**The formation energy and volume per atom of crystals that contain antimony**

Below, the formation energy and volume per atom of 10 crystals that contain antimony are shown. These values were obtained from LDA calculations in VASP. The mean atomic mass is fixed by the formula. It is not obtained from the calculations.

```
crystal    structure  formation energy (eV/atom)  mean atomic mass (u)  volume per atom (Å³)
KSbP2          Fd-3m                        0.71                    56                45.267
RbSbP2         Fd-3m                        0.64                    67                45.237
SiSnSb2          R3m                        0.27                    98                33.366
AlSb2As3        P3m1                        0.06                    83                27.984
Mg4Sb2Se      P4/mmm                       -0.36                    60                25.763
In3Sb     Cu3Au type                        0.03                   117                25.461
GeSb       rock salt                        0.10                    97                23.243
TaNb5Sb6          Cm                       -0.19                   115                20.404
Ga2SbP          R-3m                       -0.03                    73                19.257
FeSb2           Pnnm                       -0.16                   100                18.958
```

In most cases, a higher formation energy goes with a larger volume per atom. Exceptions may occur. Against this tendency, the volume per atom of Ga2SbP (19.257 Å³) is smaller than that of Mg4Sb2Se (25.763 Å³), although Ga2SbP has a higher formation energy (-0.03 eV/atom against -0.36 eV/atom). Of these crystals, 3 contain phosphorus. Their mean formation energy is 0.44 eV/atom. For the others, it is -0.04 eV/atom. The formation energy ranges from -0.36 eV/atom for Mg4Sb2Se to 0.71 eV/atom for KSbP2.